Listed below are 15 crystals of space group R3 with their minimum direct gaps. These are calculated values, obtained with PBEsol in SIESTA. For the structures themselves, I relied on an earlier relaxation with r2SCAN. The mean atomic mass in the table is not a result of the calculations. It follows directly from the formula.

```json
[
  {"crystal": "Sc2GaInSe6", "minimum direct gap (eV)": 1.015, "mean atomic mass (u)": 75},
  {"crystal": "Lu3GaO6", "minimum direct gap (eV)": 3.723, "mean atomic mass (u)": 69},
  {"crystal": "BaScNbPbO6", "minimum direct gap (eV)": 2.680, "mean atomic mass (u)": 58},
  {"crystal": "GaIn3O6", "minimum direct gap (eV)": 1.381, "mean atomic mass (u)": 51},
  {"crystal": "Li2TaBiO6", "minimum direct gap (eV)": 1.750, "mean atomic mass (u)": 50},
  {"crystal": "AlIn3O6", "minimum direct gap (eV)": 1.791, "mean atomic mass (u)": 47},
  {"crystal": "BaSrScNbO6", "minimum direct gap (eV)": 2.816, "mean atomic mass (u)": 46},
  {"crystal": "Zr3Ge3N8", "minimum direct gap (eV)": 2.284, "mean atomic mass (u)": 43},
  {"crystal": "NaTi2BiO6", "minimum direct gap (eV)": 2.802, "mean atomic mass (u)": 42},
  {"crystal": "Zn2GeSnO6", "minimum direct gap (eV)": 1.991, "mean atomic mass (u)": 42},
  {"crystal": "LuYAl2O6", "minimum direct gap (eV)": 4.163, "mean atomic mass (u)": 41},
  {"crystal": "YAlGaInO6", "minimum direct gap (eV)": 2.889, "mean atomic mass (u)": 40},
  {"crystal": "LaYAl2O6", "minimum direct gap (eV)": 4.082, "mean atomic mass (u)": 38},
  {"crystal": "Sc2GaInO6", "minimum direct gap (eV)": 3.212, "mean atomic mass (u)": 37},
  {"crystal": "Sc3GaO6", "minimum direct gap (eV)": 4.303, "mean atomic mass (u)": 30}
]
```

At 4.303 eV, the minimum direct gap of Sc3GaO6 is the largest in the table. That of Sc2GaInSe6, at 1.015 eV, is the smallest. The minimum direct gap and the mean atomic mass tend to move in opposite directions: crystals with a larger minimum direct gap mostly show a lower mean atomic mass. An exception can be seen in Lu3GaO6, whose minimum direct gap (3.723 eV) is larger than that of Zn2GeSnO6 (1.991 eV), while its mean atomic mass (69 u) is higher than that of Zn2GeSnO6 (42 u).

Calculations of this kind do not show whether all of these crystals can actually be made, and some of them exist only on paper.